### Crystals of space group R3m that contain oxygen: Debye temperature and elastic constant C44

The table below lists the Debye temperature and elastic constant C44 of 18 crystals of space group R3m that contain oxygen, as calculated with MACE-MPA-0+D3(BJ) in MACE.

| crystal | elastic Debye temperature (K) | C44 (GPa) |
|---|---|---|
| ScZn3InO6 | 414.87 | 42 |
| MgZn4O5 | 419.84 | 36 |
| Sc2Zn2CdO6 | 377.92 | 23 |
| ScZnInO4 | 432.65 | 47 |
| Zn2Ga2CdO6 | 344.18 | 26 |
| ScAgPt3O8 | 269.10 | 15 |
| ZrGe2SnO6 | 378.86 | 29 |
| ScZnAlO4 | 379.07 | 51 |
| ScInCdO4 | 333.87 | 20 |
| BaTiO3 | 463.17 | 50 |
| MgScGaO4 | 579.32 | 69 |
| InAgPt3O8 | 259.57 | 17 |
| Mg2Zn5O7 | 432.79 | 36 |
| Zn2Al2CdO6 | 421.83 | 32 |
| Zn3CdO4 | 323.54 | 23 |
| AlInCdO4 | 367.62 | 24 |
| MgZn2CdO4 | 349.57 | 24 |
| LiBrO3 | 225.74 | 5 |

- At the upper end of the range of Debye temperatures stands MgScGaO4 with 579.32 K, and at the lower end LiBrO3 with 225.74 K.
- A higher elastic constant C44 is usually accompanied by a higher Debye temperature in this table.
- An exception is ScZnAlO4 compared with Mg2Zn5O7. Its elastic constant C44 is higher: 51 GPa versus 36 GPa. Its Debye temperature is lower: 379.07 K versus 432.79 K.